Overview of Young's modulus, Fermi velocity and linear thermal expansion coefficient at 300 K for crystals that contain yttrium

The table below lists the Young's modulus, Fermi velocity and linear thermal expansion coefficient at 300 K of 10 crystals that contain yttrium, all calculated with PBEsol in Quantum ESPRESSO.

```
crystal     structure  Young's modulus (GPa)  mean Fermi velocity (×10⁵ m/s)  linear thermal expansion at 300 K (×10⁻⁶/K)
YZnPb    half-Heusler                   45.0                             5.7                                         19.8
YC2            I4/mmm                  118.1                             9.5                                         10.0
YPb3       Cu3Au type                   35.8                             6.5                                         19.7
YAg2Sn        Heusler                   54.7                             8.3                                         17.2
YInAu2        Heusler                   73.5                             8.4                                         15.3
YPd3       Cu3Au type                  162.6                             4.1                                         11.7
YCu2Pb        Heusler                   82.4                             8.7                                         17.8
YGe              Cmcm                  144.8                             4.8                                         10.9
YGa2           P6/mmm                  142.8                             6.4                                         12.9
YAlAg2        Heusler                   58.2                             6.6                                         16.5
```

On the whole, the linear thermal expansion coefficient at 300 K and the Young's modulus move in opposite directions: a larger linear thermal expansion coefficient at 300 K tends to come with a lower Young's modulus. The trend breaks for YPd3 and YC2. YPd3 has a linear thermal expansion coefficient at 300 K of 11.7 ×10⁻⁶/K and YC2 one of 10.0 ×10⁻⁶/K, yet the Young's modulus is 162.6 GPa for YPd3 and 118.1 GPa for YC2, so higher for YPd3. Crystals that contain lead (3 of them) have a mean Young's modulus of 54.4 GPa, compared with 107.8 GPa for the others. Of all crystals in the table, YPd3 has the highest Young's modulus (162.6 GPa) and YPb3 the lowest Young's modulus (35.8 GPa).